### Poisson's ratio and density of crystals of space group Pmmm

The table below lists 9 crystals of space group Pmmm with their Poisson's ratio and density, all calculated with SevenNet-l3i5 in SevenNet 0.13.0.

```
crystal     Poisson's ratio  density (g/cm³)
GaCuAgPt              0.402           12.102
InCuAgPt              0.400           12.059
MnFeNiPt              0.343           11.937
AlCuAgPt              0.380           11.069
Al8Co3Ir5             0.336           10.910
Al4CoNi2Ir            0.358            7.907
HfTi2SiO8             0.306            5.578
TiNbV2O8              0.395            4.640
Na3InO2               0.234            3.393
```

There is a tendency for the density to be higher where the Poisson's ratio is higher. Compare TiNbV2O8 with MnFeNiPt: at 0.395 against 0.343, the Poisson's ratio of TiNbV2O8 is higher, while its density of 4.640 g/cm³ is lower than the 11.937 g/cm³ of MnFeNiPt. For AlCuAgPt 0.380, GaCuAgPt 0.402, InCuAgPt 0.400, where only one element moves down the group, the Poisson's ratio goes up at some steps and down at others. For the 3 crystals that contain copper, the mean Poisson's ratio comes to 0.394, compared with 0.329 for all other entries. GaCuAgPt has the highest Poisson's ratio in the table at 0.402, and Na3InO2 the lowest Poisson's ratio at 0.234.

Whether every one of these crystals can actually be made is not something these calculations tell you. Some are known only on paper.